The maximum zone-centre phonon frequency without LO shift, formation energy and minimum direct gap of crystals of space group I4/mmm that contain nitrogen

This table holds calculated values, not measured ones: the maximum zone-centre phonon frequency without LO shift, formation energy and minimum direct gap of 7 crystals of space group I4/mmm that contain nitrogen, obtained with LDA in VASP 6.6.1.

| crystal | max. phonon at Γ, no LO shift (cm⁻¹) | formation energy (eV/atom) | minimum direct gap (eV) |
|---|---|---|---|
| Th2TeN2 | 549.33 | −2.04 | 1.5 |
| Th2SeN2 | 579.82 | −2.12 | 1.7 |
| Sc2InN3 | 582.97 | −1.51 | 0.4 |
| Sc2GaN3 | 664.69 | −1.61 | 0.3 |
| KCu2BN2 | 1644.56 | −0.13 | 1.1 |
| KLi2BN2 | 1715.32 | −0.95 | 3.9 |
| Li2CN2 | 2096.37 | −0.85 | 3.4 |

On the whole, the maximum zone-centre phonon frequency without LO shift is higher where the formation energy is higher, though not in every case. The tendency does not hold for Th2TeN2 and Th2SeN2. The formation energy of Th2TeN2 is −2.04 eV/atom and that of Th2SeN2 is −2.12 eV/atom, but the maximum zone-centre phonon frequency without LO shift of Th2TeN2, 549.33 cm⁻¹, is lower than the 579.82 cm⁻¹ of Th2SeN2.